## Density of states near the Fermi level and defect formation energy of point defects in crystals that contain carbon

The table covers 13 point defects in crystals that contain carbon. Each row gives density of states near the Fermi level and defect formation energy as calculated with PBEsol, using Quantum ESPRESSO.

| crystal | crystal structure | defect | DOS within 0.4 eV of the Fermi level (states/eV per atom) | defect formation energy (eV) |
|---|---|---|---|---|
| Zr4C3N | Pm-3m | Zr vacancy (next to 4 C and 2 N), cell of 31 atoms | 0.202 | 7.446 |
| HfTi3C2N2 | Pmmm | Hf vacancy, cell of 31 atoms | 0.277 | 7.009 |
| TiTaNbC3 | P3m1 | Nb vacancy, cell of 23 atoms | 0.269 | 5.950 |
| TaNbC2 | P-6m2 | Ta interstitial, cell of 33 atoms | 0.386 | 4.638 |
| Hf2TiCN2 | P-3m1 | Ti vacancy, cell of 23 atoms | 0.204 | 3.891 |
| Ta5NbC3N3 | Imm2 | C-on-N antisite (next to 5 Ta), cell of 36 atoms | 0.349 | 2.616 |
| YNi2B2C | I4/mmm | B vacancy, cell of 29 atoms | 0.321 | 2.264 |
| Zr5Al2C3 | R-3m | Al-on-Zr antisite (site 2 of 3), cell of 30 atoms | 0.366 | 2.155 |
| Si3Ge3SnC | P3m1 | C-on-Si antisite (site 1 of 3), cell of 32 atoms | 0.096 | 2.134 |
| Zr2Nb3CN4 | Cm | Nb-on-Zr antisite (next to 6 N), cell of 30 atoms | 0.350 | 1.606 |
| Nb3CN2 | Immm | C-on-N antisite, cell of 30 atoms | 0.400 | 1.077 |
| ZrHfCN | P3m1 | Hf-on-Zr antisite, cell of 36 atoms | 0.311 | -0.063 |
| Si3GeSnC3 | P3m1 | C vacancy (site 1 of 3), −1.5% biaxial strain in the (0001) plane, cell of 31 atoms | 0.143 | -1.429 |

Here the density of states near the Fermi level and the defect formation energy seem unrelated, at least in any way the table makes clear. The C vacancy in Si3GeSnC3 has the lowest defect formation energy, -1.429 eV, and the Zr vacancy in Zr4C3N the highest, 7.446 eV. The Al-on-Zr antisite in Zr5Al2C3 has a density of states near the Fermi level of 0.366 states/eV per atom and the C-on-Si antisite in Si3Ge3SnC one of 0.096 states/eV per atom, although their defect formation energy is almost the same (2.155 eV and 2.134 eV).

Each defect is neutral, and its energy is for atoms exchanged with the pure elements.